### Calculated minimum direct gaps of crystals of space group P4/mmm

In this exercise we work with 11 crystals of space group P4/mmm, whose minimum direct gaps were computed at the HSE06@PBE level in GPAW 26.7.0. All geometries come from an earlier relaxation with r2SCAN. Keep in mind that the mean atomic mass follows from the formula alone.

| crystal | mean atomic mass (u) | minimum direct gap (eV) |
|---|---|---|
| CsRbSn2Br6 | 94 | 0.95 |
| Mg3ZnSe4 | 57 | 1.54 |
| K2TaSbO6 | 48 | 3.14 |
| K2TaNbO6 | 45 | 3.84 |
| SrSn2PbO6 | 63 | 4.17 |
| Rb2ICl | 83 | 4.45 |
| Na2IBr | 63 | 4.82 |
| NaLaZr2O6 | 44 | 5.25 |
| Ca2ZrHfO6 | 45 | 5.76 |
| KNaCl2 | 33 | 6.07 |
| Li6BrClO2 | 19 | 6.21 |

As a rule, though not without exceptions, a larger minimum direct gap goes with a lower mean atomic mass in this table. Against the tendency, Rb2ICl combines a larger minimum direct gap than Mg3ZnSe4 (4.45 eV against 1.54 eV) with a mean atomic mass that is higher (83 u against 57 u). Turning to Na2IBr and K2TaNbO6, we meet another exception. The minimum direct gap is larger for Na2IBr (4.82 eV) than for K2TaNbO6 (3.84 eV), yet the mean atomic mass of Na2IBr is higher, at 63 u compared with 45 u for K2TaNbO6.